# Calculated effective electron mass and band gap of crystals that contain zinc

Calculations with PBEsol+U in VASP yield the effective electron mass and band gap of 12 crystals that contain zinc, which the table collects.

```json
[
  {"crystal": "MgZnCdO3 (Cm)", "electron mass (mₑ)": 0.210, "band gap (eV)": 1.12},
  {"crystal": "MgZnCo4O8 (F-43m)", "electron mass (mₑ)": 0.856, "band gap (eV)": 2.26},
  {"crystal": "Zn2GaPN4 (I-4)", "electron mass (mₑ)": 0.334, "band gap (eV)": 3.09},
  {"crystal": "Zn5HgS6 (P3m1)", "electron mass (mₑ)": 0.194, "band gap (eV)": 1.12},
  {"crystal": "Mg2ZnHgS4 (I-42m)", "electron mass (mₑ)": 0.194, "band gap (eV)": 1.78},
  {"crystal": "ZnSiAs2 (I-42d)", "electron mass (mₑ)": 0.336, "band gap (eV)": 1.05},
  {"crystal": "ZnSiN2 (P3m1)", "electron mass (mₑ)": 0.270, "band gap (eV)": 1.13},
  {"crystal": "LuZn3As2P (P-6m2)", "electron mass (mₑ)": 0.104, "band gap (eV)": 0.82},
  {"crystal": "ZnAlPSe (R3m)", "electron mass (mₑ)": 0.350, "band gap (eV)": 2.03},
  {"crystal": "Cs2MgZnF6 (Fm-3m)", "electron mass (mₑ)": 0.460, "band gap (eV)": 5.68},
  {"crystal": "Mg2ZnHgTe4 (I-42m)", "electron mass (mₑ)": 0.104, "band gap (eV)": 1.06},
  {"crystal": "Zn2AlCuTe4 (I-42m)", "electron mass (mₑ)": 0.112, "band gap (eV)": 1.54}
]
```

No crystal here exceeds Cs2MgZnF6 in band gap, and none falls below LuZn3As2P. In most cases, where the band gap is larger, the effective electron mass is larger too. Zn2AlCuTe4 and ZnSiAs2 go against this tendency: Zn2AlCuTe4 has the larger band gap of the two (1.54 eV against 1.05 eV), yet its effective electron mass, 0.112 mₑ, is smaller than that of ZnSiAs2, 0.336 mₑ.